Data on work function and density of states near the Fermi level for films that contain zirconium

Covered here: 10 films that contain zirconium, each with its work function and density of states near the Fermi level as calculated by PBE in VASP. Geometries come from an earlier relaxation with PBEsol.

```
crystal,crystal structure,film,work function (eV),DOS within 0.2 eV of the Fermi level (states/eV per atom)
ZrWC2(11-20),P-6m2,9.3 Å,3.83,0.54
ZrHf2C3(10-10),P-3m1,11.3 Å,3.80,0.49
ZrV2CN2(11-20),P3m1,9.1 Å,3.37,0.54
ZrTiC2(11-20),R-3m,9.6 Å,3.44,0.37
Zr4Zn2AuPd(110),–,"10 Å, Au at the surface",4.29,1.08
ZrHfN2(001),I4_1/amd,9.0 Å,2.10,0.41
ZrTiSn2(100),Pmn2_1,8.5 Å,3.85,0.84
ZrTiSi2(010),Pmc2_1,5.1 Å,3.91,1.19
Zr2TiN3(10-10),P-3m1,10.9 Å,3.56,0.42
Zr2SeC(11-20),R-3m,6.9 Å,3.42,0.53
```

Among all entries, ZrTiSi2(010) shows the highest density of states near the Fermi level (1.19 states/eV per atom) and ZrTiC2(11-20) the lowest (0.37 states/eV per atom). Work function and density of states near the Fermi level tend to rise together here: where the work function is larger, the density of states near the Fermi level is usually higher too.

Consider Zr2TiN3(10-10) and ZrV2CN2(11-20). Although the work function of Zr2TiN3(10-10) is larger (3.56 eV against 3.37 eV), its density of states near the Fermi level is lower: 0.42 states/eV per atom against 0.54 states/eV per atom. ZrTiSn2(100) and ZrTiSi2(010) have nearly the same work function (3.85 eV and 3.91 eV) but clearly different density of states near the Fermi level: 0.84 states/eV per atom against 1.19 states/eV per atom.